Crystals that contain calcium: effective hole mass, band gap and effective electron mass

The table lists the effective hole mass, band gap and effective electron mass of 7 crystals that contain calcium, as calculated with mBJ in VASP. The calculations were done on structures that had previously been relaxed with r2SCAN.

| crystal | structure | hole mass (mₑ) | band gap (eV) | electron mass (mₑ) |
|---|---|---|---|---|
| Ca6Si2SO | C2/m | 0.342 | 1.026 | 0.340 |
| CaAu2SiS4 | I222 | 0.588 | 1.794 | 0.357 |
| Sr2Ca2As2O | I4/mmm | 0.479 | 1.854 | 0.389 |
| SrCa2Se3 | P-3m1 | 0.530 | 2.955 | 0.461 |
| SrCa2Ti3O9 | Amm2 | 1.401 | 3.043 | 0.901 |
| CaAlPO | P6_3mc | 0.502 | 3.319 | 0.395 |
| CaCd3C4O12 | P-1 | 3.040 | 5.897 | 0.863 |

The largest effective electron mass in the table is found for SrCa2Ti3O9 (0.901 mₑ), the smallest for Ca6Si2SO (0.340 mₑ). A tendency can be seen for the effective electron mass to be larger in crystals whose band gap is larger. An exception is found for CaAlPO and SrCa2Se3: the band gap of CaAlPO is larger (3.319 eV against 2.955 eV), yet its effective electron mass is smaller (0.395 mₑ against 0.461 mₑ).